### Density, volume per atom and elastic constant C12 for a set of crystals of space group P3m1

The density, volume per atom and elastic constant C12 of 9 crystals of space group P3m1 are listed below. They were computed with MACE, using MACE-MPA-0+D3(BJ).

```
crystal     density (g/cm³)  volume per atom (Å³)  C12 (GPa)
WMo3TeS7                6.2                 18.44      56.47
CuAsPCl                 4.7                 18.24      30.02
HfSeS                   7.0                 22.74      22.54
Zn3Be2HgS6              4.5                 18.57      56.90
AlGa2Sb3                5.1                 28.77      39.79
Mg2AsCl                 2.9                 22.74      44.67
PtSnS4                  5.9                 20.61      56.46
ScGaO3                  4.5                 11.89     104.85
In2TeSe                 5.6                 32.50      18.92
```

In most cases, a higher elastic constant C12 goes with a smaller volume per atom. The tendency fails for PtSnS4 and CuAsPCl. Of the two, PtSnS4 has the higher elastic constant C12, with 56.46 GPa against 30.02 GPa. But the volume per atom of PtSnS4 is larger: 20.61 Å³ against 18.24 Å³.